## Computed values: substitution energy, change in volume per atom and distance to the site's neighbours of hafnium-doped crystals that contain phosphorus

The table covers 10 hafnium-doped crystals that contain phosphorus. Its columns give the substitution energy, change in volume per atom and distance to the site's neighbours. Every value comes from a calculation with PET-OMat-S in UPET 0.3.1.

```
crystal,crystal structure,defect,substitution energy (eV),change in volume (%),mean distance to neighbours (Å)
Ca2Cu6P5,I4/mmm,"Hf-doped, cell of 26 atoms",1.917,-1.06,3.0793
YZnCuP2,P3m1,"Hf-doped, cell of 30 atoms",1.414,-1.46,3.0213
YCuAsP,P4/nmm,"Hf-doped, cell of 32 atoms",1.065,-1.61,2.9564
CoWP,Pnma,"Hf-doped, cell of 24 atoms",-1.897,1.12,2.8039
ZrP2,Pnma,"Hf-doped, cell of 24 atoms",0.166,-0.32,2.7209
BaNaP6,Cm,"Hf-doped, cell of 32 atoms",-0.322,-0.03,2.6453
TaNb2P3,P-6m2,"Hf-doped, cell of 24 atoms",-0.378,0.89,2.6012
NbP,I4_1md,"Hf-doped, cell of 36 atoms",-0.368,0.66,2.5929
TaP,WC type,"Hf-doped, −1.2% biaxial strain in the (0001) plane, cell of 36 atoms",-0.449,0.42,2.5731
Ga5In2P7,Imm2,"Hf-doped, cell of 28 atoms",-0.344,0.02,2.5109
```

Hf-doped Ca2Cu6P5 has the largest distance to the site's neighbours in the table, at 3.0793 Å. Hf-doped Ga5In2P7 has the smallest, at 2.5109 Å. In most pairs of crystals, the one with the larger distance to the site's neighbours also has the higher substitution energy. Hf-doped CoWP is an exception. Its distance to the site's neighbours is larger than that of Hf-doped Ga5In2P7, 2.8039 Å against 2.5109 Å. Yet its substitution energy is lower, −1.897 eV against −0.344 eV. The mean distance to the site's neighbours is 3.0190 Å for the 3 crystals that contain copper. It is 2.6355 Å for the remaining ones. Defect energies refer to exchange of atoms with the pure elements. The defects are neutral.